# Computed densities of states near the Fermi level in crystals of two elements

The table below lists the densities of states near the Fermi level of 10 crystals of two elements, which I calculated with WC in Quantum ESPRESSO. The crystal structures had been relaxed beforehand with a different method, r2SCAN. The column with the mean atomic mass needs no calculation, since the formula already fixes it.

| crystal | structure | mean atomic mass (u) | DOS within 0.2 eV of the Fermi level (states/eV per atom) |
|---|---|---|---|
| WMo | Cmm2 | 140 | 0.6 |
| Pt2Si | P6_3/mmc | 139 | 0.4 |
| Ni3Sn | P6_3/mmc | 74 | 0.6 |
| Ni2Si | P6_3/mmc | 48 | 0.6 |
| ZrSi2 | Cmcm | 49 | 0.3 |
| In3Pd2 | P-3m1 | 111 | 0.3 |
| TaN | P-62m | 97 | 0.1 |
| RhRu2 | Cmcm | 102 | 0.8 |
| TaW | Cmm2 | 182 | 0.7 |
| Sc2Ga | P6_3/mmc | 53 | 1.4 |

I can make out no clear relation between density of states near the Fermi level and mean atomic mass in this table.